For 15 crystals that contain iron, the density of states near the Fermi level and maximum atomic spin moment were calculated with PBE using GPAW. The results are collected in the following table.

| crystal | structure | DOS within 0.2 eV of the Fermi level (states/eV per atom) | max. spin moment of an atom (μB) |
|---|---|---|---|
| FeCo4 | Immm | 0.976 | 2.6 |
| Fe2CoPt | P2/m | 1.001 | 2.8 |
| FeNi3 | Pmmn | 0.891 | 2.8 |
| Fe3CoNiPd | P4mm | 1.105 | 2.9 |
| MnFeNi3Pd3 | P-4m2 | 0.676 | 3.5 |
| FeNiPdPt | Pmmm | 0.841 | 3.1 |
| La2Ga4FeNi | Amm2 | 0.721 | 2.0 |
| FePb | P2_13 | 1.064 | 2.6 |
| FePt5 | P-3m1 | 1.250 | 3.0 |
| FeCoB | Fmmm | 0.760 | 1.9 |
| MnFe2Co2 | C2/m | 0.899 | 2.7 |
| Fe2CuAuSb2 | P-4m2 | 0.823 | 2.2 |
| MnFeNi3Pt3 | P4mm | 0.716 | 3.4 |
| Fe3CoNi2 | P4/mmm | 0.862 | 2.7 |
| Fe2P | antifluorite | 1.121 | 1.1 |

Comparing the maximum atomic spin moment with the density of states near the Fermi level across the table reveals no clear pattern. For the 3 entries that contain manganese, the maximum atomic spin moment averages 3.2 μB. The remaining entries average 2.5 μB.

Whether each of these crystals can be made is not settled by such calculations, and several exist only on paper.